This table lists the volume per atom and density of 12 crystals of space group R-3m, which I calculated with PBE in the unnamed plane-wave code. The mean atomic mass is not a result of the calculations. It follows directly from each formula.

| crystal | mean atomic mass (u) | volume per atom (Å³) | density (g/cm³) |
|---|---|---|---|
| MgSi2N2 | 22 | 22.2 | 1.6 |
| Na2P3 | 28 | 20.6 | 2.2 |
| Be2Si3 | 20 | 12.8 | 2.6 |
| Sr2SO | 56 | 22.3 | 4.2 |
| YB | 50 | 19.1 | 4.3 |
| NaSb2 | 89 | 31.9 | 4.6 |
| YSe2 | 82 | 28.3 | 4.8 |
| InB2 | 45 | 14.3 | 5.3 |
| Mo3Si | 79 | 23.8 | 5.5 |
| GaSb3 | 109 | 26.4 | 6.8 |
| HgSe2 | 120 | 24.3 | 8.2 |
| WCl | 110 | 21.9 | 8.3 |

I see a tendency for crystals with a higher mean atomic mass to have a higher density too, with some exceptions. This does not hold for Sr2SO and InB2: Sr2SO has the higher mean atomic mass of the two, 56 u against 45 u, and still the lower density, 4.2 g/cm³ against 5.3 g/cm³. The larger volume per atom of Sr2SO explains why it is less dense than InB2 despite its heavier atoms. It is 22.3 Å³, while that of InB2 is 14.3 Å³. Because density is mean atomic mass divided by volume per atom, this is the whole reason. The 3 crystals that contain silicon have a mean density of 3.2 g/cm³, the others one of 5.4 g/cm³.